### The volume per atom and band gap of crystals that contain iodine

For this report I calculated the volume per atom and band gap of 14 crystals that contain iodine, using PBEsol in VASP 6.6.1, and the results are gathered in the table below.

```
crystal        structure  volume per atom (Å³)  band gap (eV)
KIO3                P6_3                 24.28          4.405
RbI            rock salt                 48.63          3.785
Na4I3F             Pm-3m                 29.53          3.695
Cs3Rb2I3Br2       I4/mmm                 49.52          3.669
PbI2                Pnma                 37.10          2.172
Ca6As2I2Br3Cl      P-4m2                 29.89          1.364
Sb4SeS3I4             Pm                 32.48          1.198
RbKPb2I6          P4/mmm                 48.81          1.189
Cs4SnPb3I12        Im-3m                 48.51          0.882
Ag4IBr3            Pm-3m                 23.88          0.347
Cs2AgSbI6          Fm-3m                 41.29          0.197
MgInTe2I            P2/m                 32.19          0.000
AsTe2I              Pmma                 31.11          0.000
KAu3IN              P3m1                 26.85          0.000
```

The volume per atom is largest for Cs3Rb2I3Br2, at 49.52 Å³, and smallest for Ag4IBr3, at 23.88 Å³. Knowing the volume per atom of a crystal in this table does not say much about its band gap. RbI and Cs4SnPb3I12 have almost the same volume per atom (48.63 Å³ and 48.51 Å³), but their band gap differs clearly, at 3.785 eV and 0.882 eV.

Band gaps calculated with PBEsol are usually smaller than measured ones.